**Density and lattice parameter b in crystals of space group P-1, calculated values**

We tabulate the density and lattice parameter b for 16 crystals of space group P-1. Every entry was calculated. The method is r2SCAN+D3(BJ)-ATM, and the program is the unnamed code.

| crystal | density (g/cm³) | b (Å) |
|---|---|---|
| H16C11O2 | 1.3 | 6.23 |
| H5C9SClO | 1.7 | 8.79 |
| HC4NCl | 1.8 | 6.10 |
| H16Se2C11 | 1.9 | 6.52 |
| H2C7S6 | 2.0 | 6.42 |
| H5SeC9ClO | 2.1 | 8.85 |
| Te2H16C11 | 2.2 | 6.98 |
| H2C6S2I2O | 3.1 | 7.55 |
| TeH2C6S2I2 | 3.3 | 8.17 |
| H2SeC6S2I2 | 3.4 | 8.41 |
| V2O5 | 3.4 | 6.49 |
| SbI3Cl8 | 3.4 | 7.09 |
| SbI3F8 | 4.1 | 6.36 |
| NbAlO4 | 4.3 | 7.46 |
| NbAsO4 | 4.7 | 7.56 |
| ZnSn3O4 | 5.9 | 6.05 |

ZnSn3O4 has the highest density in the table, at 5.9 g/cm³. H16C11O2 has the lowest, at 1.3 g/cm³. There is no clear trend of the density with the lattice parameter b in this table. Compare H2C7S6 with SbI3F8. Their lattice parameters b are close, 6.42 Å and 6.36 Å. Their densities are not, 2.0 g/cm³ and 4.1 g/cm³.